**A table of films that contain mercury with their band gap and mean nearest-neighbour distance**

For 6 films that contain mercury, the table gives the band gap and mean nearest-neighbour distance. These are calculated values, obtained with BLYP in SIESTA.

| crystal | film | band gap (eV) | mean nearest-neighbour distance (Å) |
|---|---|---|---|
| Na3Al2Hg4(10-10) | 14 Å, Al at the surface | 0.000 | 2.98 |
| NaHg2(10-10) | 14 Å, Hg at the surface | 0.000 | 3.12 |
| HgCdTe2(11-20) | 9 Å, Te at the surface | 0.915 | 2.86 |
| CdHgTeSe(11-20) | 9 Å, Se at the surface | 0.771 | 2.75 |
| Na3In2Hg4(10-10) | 14 Å, In at the surface | 0.000 | 3.09 |
| CdHgTeS(11-20) | 9 Å, S at the surface | 0.690 | 2.67 |

If we take the 3 crystals that contain cadmium, their band gap averages 0.792 eV. For the rest of the table the average is 0.000 eV. The band gap and the mean nearest-neighbour distance tend to move in opposite directions: crystals with a larger band gap usually have a smaller mean nearest-neighbour distance. One exception: HgCdTe2(11-20) has a larger band gap than CdHgTeS(11-20) (0.915 eV against 0.690 eV), while its mean nearest-neighbour distance is larger (2.86 Å against 2.67 Å).